The table below gathers 13 crystals that contain carbon and gives their volume per atom and minimum optical phonon frequency, all calculated with SevenNet-l3i5 in SevenNet 0.13.0.

```
crystal      structure  volume per atom (Å³)  min. optical phonon at Γ (cm⁻¹)
TiTaC             P3m1                  13.7                            182.6
CaBe2CS           P3m1                  13.1                            165.8
AlFe3C           Pm-3m                  10.6                            116.2
TiV4CN4           P3m1                   8.9                            108.3
V2W3C2N3            Pm                   9.9                             86.1
In2CO              R3m                  17.0                             80.1
Nb2CrCN2          Immm                  10.4                             56.2
TiTa3Al2C2        P3m1                  14.4                             50.2
Ti3V3Al2C4       P-3m1                  12.0                             49.6
Ca4TeCI2          C2/m                  30.4                             44.3
SiSnPbC           P3m1                  22.7                             31.6
Mn3In2Re3C2       P4mm                  13.6                            −45.1
Cr2CN           P4/mmm                   8.8                           −244.9
```

Of all the crystals listed, Ca4TeCI2 has the largest volume per atom, namely 30.4 Å³, and Cr2CN the smallest, namely 8.8 Å³. In this set of crystals, the minimum optical phonon frequency does not appear to depend in any clear way on the volume per atom. The 4 crystals in the table that contain nitrogen have a mean volume per atom of 9.5 Å³, compared with 16.4 Å³ for the rest. In the table of phonon frequencies, a negative entry is the usual way of writing an imaginary frequency, and its presence tells us that the structure is not stable in this form. Calculations like these do not establish that every crystal listed can be made, and some exist only as theoretical proposals.